Calculations with PBEsol in GPAW gave the net spin moment per atom and degree of spin polarisation near the Fermi level of the 6 crystals of four elements listed here.

| crystal | net moment per atom (μB) | degree of spin polarisation (%) |
|---|---|---|
| FeCoNi5Pd (P4/mmm) | 1.0 | 77 |
| Ti2MnCrO6 (R3) | 0.7 | 91 |
| Cu2SiGeO6 (R3) | 0.2 | 100 |
| CuWPb2O6 (I4/m) | 0.1 | 44 |
| CdCoIrSi (P4mm) | 0.0 | 6 |
| Fe2Cu2AsP (P4mm) | 0.0 | 6 |

Divided into the 3 crystals that contain copper and the remaining ones, the table gave mean values of net spin moment per atom of 0.1 μB and 0.6 μB. A higher degree of spin polarisation near the Fermi level mostly went together with a larger net spin moment per atom. Not every crystal followed this tendency. Cu2SiGeO6, with a degree of spin polarisation near the Fermi level of 100 %, had a higher degree of spin polarisation near the Fermi level than FeCoNi5Pd (77 %), yet its net spin moment per atom of 0.2 μB was smaller than the 1.0 μB of FeCoNi5Pd.